**Reading a table of crystals of space group C2: band gaps**

The band gaps of 6 crystals of space group C2 appear in the table that follows. They come from calculations with rev-vdW-DF2, carried out in VASP. It should be borne in mind that the atomic positions and cell shapes come from a prior relaxation with PBE+D3(BJ). The mean atomic mass is not a result of the calculations. It follows directly from the chemical formula.

```
crystal    mean atomic mass (u)  band gap (eV)
NiIrCl6                    58.0           0.00
MgTiP2Se6                  60.8           0.00
MgTiP2Te6                  90.0           0.00
Se2S                       63.3           0.88
ZnCdAs2S6                  52.0           1.46
ZnCdP2S6                   43.2           1.92
```

- Averaged over the 3 crystals that contain sulfur, the band gap comes to 1.42 eV, compared with 0.00 eV for the rest.
- Crystals with a higher mean atomic mass tend, on the whole, to have a smaller band gap.
- Compare Se2S with NiIrCl6. The mean atomic mass of Se2S is higher (63.3 u against 58.0 u), while its band gap is larger (0.88 eV against 0.00 eV).